Below are the electron affinity and band gap of 16 films with (11-20) faces. None of these numbers comes from experiment. They were all calculated in GPAW at the PBE+D3(BJ) level. All structures had already been relaxed with PBEsol. The calculations here used those structures.

```
crystal	crystal structure	film	electron affinity (eV)	band gap (eV)
AlGa2BAs4(11-20)	P3m1	3.8 Å	3.885	1.4
GaAlN2(11-20)	P3m1	9.4 Å	3.414	2.4
ZnCdSeS(11-20)	R3m	6.0 Å	3.838	1.9
Ge3Sn(11-20)	R3m	4.2 Å, H-capped	3.050	1.8
GaSb(11-20)	wurtzite	6.5 Å	4.241	0.5
InAgGe2O6(11-20)	R-3	10.4 Å	5.596	1.3
Ga3SbAsP(11-20)	P3m1	8.1 Å	3.840	0.9
GaInP2(11-20)	R3m	8.0 Å	3.880	1.4
Ca2BrCl3(11-20)	P-6m2	7.1 Å	1.999	4.1
BaPbH6(11-20)	R-3m	7.2 Å	4.136	0.6
GaInN2(11-20)	P3m1	6.7 Å	4.532	1.0
GeSn(11-20)	wurtzite	6.5 Å, H-capped	3.213	1.7
In2SbAs(11-20)	R3m	6.7 Å	4.324	0.3
GaAlSb2(11-20)	R3m	4.3 Å	3.513	1.3
AgInTe2(11-20)	R3m	9.2 Å	4.255	0.7
MgZnSe2(11-20)	R3m	4.1 Å	3.130	3.0
```

Start with the extremes. InAgGe2O6(11-20) has the largest electron affinity in the table, at 5.596 eV. Ca2BrCl3(11-20) has the smallest, at 1.999 eV. A rough rule holds in this set. A larger electron affinity tends to come with a smaller band gap. Treat it as a tendency only. The trend does not hold for every pair. Compare InAgGe2O6(11-20) with BaPbH6(11-20). The electron affinity of InAgGe2O6(11-20) is 5.596 eV, that of BaPbH6(11-20) is 4.136 eV. But the band gap of InAgGe2O6(11-20) is larger, at 1.3 eV against 0.6 eV. Now group the crystals. Take the 5 that contain indium. Their electron affinity averages 4.517 eV. For the rest, the average is 3.478 eV.